Calculations with PBE in VASP 6.6.1 give the outward shift of the neighbours and gap between filled and empty levels of the 11 point defects in crystals that contain sulfur listed here.

```
crystal     crystal structure                                                                     defect  mean outward shift of neighbours (Å)  gap between filled and empty levels (eV)
Lu2CdS4                spinel                                               Lu vacancy, cell of 27 atoms                                  0.26                                     0.000
Cd3TeSeS                 P3m1                                         Te-on-S antisite, cell of 24 atoms                                  0.20                                     0.137
ZnCdSeS                  P3m1                 Cd-on-Zn antisite (next to 1 S and 3 Se), cell of 32 atoms                                  0.14                                     0.733
NaS2                    I-42d                                 Na vacancy (6-fold site), cell of 23 atoms                                  0.10                                     0.000
FeS2                     Pnnm  Fe-on-S antisite, +2% biaxial strain in the (001) plane, cell of 24 atoms                                  0.01                                     0.265
Zn4Te2SeS                P3m1                        Zn vacancy (next to 3 S and 1 Te), cell of 31 atoms                                 −0.03                                     0.000
Li5CuSO2               P4/mmm                                        Li-on-Cu antisite, cell of 36 atoms                                 −0.03                                     2.493
ZnIn2S4                spinel                                        Zn-on-In antisite, cell of 28 atoms                                 −0.08                                     0.000
BiSb3Te3S3                  –                   Bi-on-Te antisite (site 2 of 3), sheet, cell of 20 atoms                                 −0.12                                     0.000
Zn2Cd2TeS3               Pmm2                        Cd vacancy (next to 2 S and 2 Te), cell of 31 atoms                                 −0.30                                     0.436
MgCd3S4                  Amm2                                 S vacancy (next to 4 Cd), cell of 31 atoms                                 −0.39                                     1.433
```

In this table, the outward shift of the neighbours and the gap between filled and empty levels show no clear relation to each other.